Calculated substitution energy, change in volume per atom and distance to the site's neighbours of 7 copper-doped crystals. Method PET-OMat-S, program UPET 0.3.1.

| crystal | crystal structure | defect | substitution energy (eV) | change in volume (%) | mean distance to neighbours (Å) |
|---|---|---|---|---|---|
| Cd2HgF6 | P-3m1 | Cu-doped, cell of 36 atoms | 2.660 | 0.165 | 2.352 |
| FeCoB | Fmmm | Cu-doped, cell of 36 atoms | 0.986 | 0.167 | 2.493 |
| RuSi | CsCl type | Cu-doped, cell of 32 atoms | 2.499 | 0.190 | 2.543 |
| PtSb2 | Pa-3 | Cu-doped, cell of 24 atoms | 1.729 | −0.130 | 2.702 |
| NiTe | NiAs type | Cu-doped, +0.5% biaxial strain in the (0001) plane, cell of 32 atoms | 0.372 | 0.454 | 2.705 |
| PtIrMo6 | Pm-3 | Cu-doped, cell of 32 atoms | 1.085 | −0.460 | 2.757 |
| ZnAl3 | Cu3Au type | Cu-doped, cell of 32 atoms | −0.220 | −1.203 | 2.793 |

On the whole, the larger the distance to the site's neighbours, the lower the substitution energy. For Cu-doped PtSb2 the distance to the site's neighbours is larger than for Cu-doped FeCoB (2.702 Å, 2.493 Å), but the substitution energy is higher (1.729 eV, 0.986 eV). Despite close distance to the site's neighbours values of 2.702 Å and 2.705 Å, Cu-doped PtSb2 and Cu-doped NiTe differ clearly in substitution energy: 1.729 eV and 0.372 eV. Substitution energy ranges from −0.220 eV for Cu-doped ZnAl3 to 2.660 eV for Cu-doped Cd2HgF6. The defects are neutral, and their energies refer to atoms exchanged with the pure elements.